The table below lists the density of states near the Fermi level, maximum shift of a host atom and defect formation energy of 8 point defects in crystals that contain titanium, all calculated with PBEsol in the unnamed code.

| crystal | crystal structure | defect | DOS within 0.4 eV of the Fermi level (states/eV per atom) | max. shift of a host atom (Å) | defect formation energy (eV) |
|---|---|---|---|---|---|
| Ti2N | I4_1/amd | Ti interstitial, cell of 31 atoms | 0.55 | 0.946 | 6.19 |
| TiNbB2 | Amm2 | B vacancy (site 2 of 2), cell of 27 atoms | 0.47 | 0.150 | 3.53 |
| TiNiBi2Se6 | R3 | Bi vacancy (site 2 of 2), cell of 29 atoms | 0.54 | 0.363 | 1.92 |
| Ti3CoNi4Si4 | Pm | Ni vacancy (site 3 of 4), cell of 23 atoms | 0.74 | 0.184 | 1.84 |
| TiAl2 | Cmmm | Al vacancy (site 1 of 3), cell of 35 atoms | 0.55 | 0.084 | 1.40 |
| TiZnTe4 | P2/m | Zn vacancy, cell of 23 atoms | 0.54 | 0.175 | 0.85 |
| ZrTiSi2 | Pmc2_1 | Ti-on-Zr antisite, cell of 32 atoms | 0.38 | 0.075 | 0.33 |
| Ti4NbN5 | R-3m | Ti-on-Nb antisite, cell of 40 atoms | 0.42 | 0.054 | -1.42 |

- The density of states near the Fermi level ranges from 0.38 states/eV per atom for the Ti-on-Zr antisite in ZrTiSi2 up to 0.74 states/eV per atom for the Ni vacancy in Ti3CoNi4Si4.
- The density of states near the Fermi level and the maximum shift of a host atom mostly move together in this table, with a higher density of states near the Fermi level usually meaning a larger maximum shift of a host atom.
- The tendency does not hold for the Al vacancy in TiAl2 and the Bi vacancy in TiNiBi2Se6. Although the Al vacancy in TiAl2 has a higher density of states near the Fermi level (0.55 states/eV per atom against 0.54 states/eV per atom), its maximum shift of a host atom (0.084 Å) is smaller than that of the Bi vacancy in TiNiBi2Se6 (0.363 Å).
- Although the Ti interstitial in Ti2N and the Bi vacancy in TiNiBi2Se6 hardly differ in density of states near the Fermi level (0.55 states/eV per atom, 0.54 states/eV per atom), they differ clearly in maximum shift of a host atom (0.946 Å, 0.363 Å).

All defects here are neutral. Their energies are for atoms exchanged with the pure elements.